The effective electron mass, band gap and formation energy listed here for 7 crystals of space group R3m are calculated values. We obtained them with PBEsol in VASP. The column with the mean atomic mass was not calculated. It is simply worked out from the chemical formula.

<table>
<tr><th>crystal</th><th>mean atomic mass (u)</th><th>electron mass (mₑ)</th><th>band gap (eV)</th><th>formation energy (eV/atom)</th></tr>
<tr><td>Cd2Pb3Te2S3</td><td>120</td><td>0.2</td><td>0.47</td><td>−0.424</td></tr>
<tr><td>SrCaPt3O8</td><td>65</td><td>1.6</td><td>0.74</td><td>−1.453</td></tr>
<tr><td>NaGaTeS</td><td>63</td><td>0.1</td><td>0.85</td><td>−0.652</td></tr>
<tr><td>HfFe2MoSb2</td><td>105</td><td>0.4</td><td>0.39</td><td>−0.342</td></tr>
<tr><td>Zn2Cd5Se6S</td><td>86</td><td>0.1</td><td>0.56</td><td>−0.578</td></tr>
<tr><td>InAgPt3O8</td><td>72</td><td>0.5</td><td>0.67</td><td>−0.721</td></tr>
<tr><td>MgCd3SiSnO8</td><td>45</td><td>0.2</td><td>0.91</td><td>−1.764</td></tr>
</table>

Across the table, a larger band gap tends to go with a lower mean atomic mass. Cd2Pb3Te2S3 and HfFe2MoSb2 are an example where the tendency fails: the band gap of Cd2Pb3Te2S3 is larger (0.47 eV against 0.39 eV), and still its mean atomic mass, 120 u, is higher than the 105 u found for HfFe2MoSb2. The 3 crystals that contain oxygen have a mean band gap of 0.77 eV. The others have a mean of 0.57 eV. MgCd3SiSnO8 has the largest band gap in the table, at 0.91 eV. The smallest band gap belongs to HfFe2MoSb2, at 0.39 eV. Expect the PBEsol band gaps to be smaller than measured ones in most cases.